Calculated electron affinity, minimum direct gap and ionisation energy of films that contain cadmium

The table below lists the electron affinity, minimum direct gap and ionisation energy of 15 films that contain cadmium, as calculated with HSE06 in VASP 6.6.1. Structural relaxation had been carried out in advance with PBEsol, and the resulting geometries were used as given.

```
crystal             crystal structure                     film  electron affinity (eV)  minimum direct gap (eV)  ionisation energy (eV)
CdSe(10-10)                         –  15 Å, Se at the surface                    4.26                     1.96                     6.2
ZnCd2Te3(11-20)                  P3m1                    6.7 Å                    3.40                     2.42                     5.7
Mg4CdS5(100)                    I-4m2                    8.1 Å                    3.13                     3.69                     6.8
Cd2HgSeS2(11-20)                 P3m1                    6.3 Å                    3.92                     2.28                     6.2
CdSb(001)                        Pbca                   17.1 Å                    3.76                     1.14                     4.8
BaCdAsF(100)                   P4/nmm                    6.6 Å                    2.69                     1.42                     3.9
Cd3Te2Se(100)                   I-4m2                    6.7 Å                    3.59                     2.19                     5.8
CdHgS2(11-20)                    P3m1                    8.3 Å                    4.17                     2.33                     6.5
Zn3Cd2Se2S3(11-20)                R3m                    6.0 Å                    3.43                     3.17                     6.6
MgCdSeS(11-20)                    R3m                    4.2 Å                    3.26                     3.60                     6.9
ZnCdHgSe3(11-20)                 P3m1                   10.5 Å                    4.22                     1.87                     6.1
CdO(110)                  zinc blende                    5.4 Å                    4.43                     1.95                     6.4
Sr2Cd3O5(001)                       –  12 Å, Sr at the surface                    1.95                     2.26                     3.8
HgCdSe2(11-20)                   P3m1                    8.7 Å                    4.23                     1.93                     6.2
CaCd2As2(11-20)                 P-3m1                    6.6 Å                    3.82                     0.83                     4.6
```

The values of minimum direct gap are bounded by those of Mg4CdS5(100) and CaCd2As2(11-20), at 3.69 eV and 0.83 eV respectively. In general, the larger the minimum direct gap, the higher the ionisation energy, with some exceptions. One departure from the trend concerns ZnCd2Te3(11-20) and CdO(110). With a minimum direct gap of 2.42 eV, ZnCd2Te3(11-20) lies above CdO(110) at 1.95 eV, but its ionisation energy, 5.7 eV, is lower than that of CdO(110), 6.4 eV. The tendency is not followed by Sr2Cd3O5(001) and ZnCdHgSe3(11-20) either. For Sr2Cd3O5(001) the minimum direct gap is 2.26 eV and for ZnCdHgSe3(11-20) it is 1.87 eV, so that Sr2Cd3O5(001) has the larger minimum direct gap. Its ionisation energy, however, is lower: 3.8 eV for Sr2Cd3O5(001) against 6.1 eV for ZnCdHgSe3(11-20).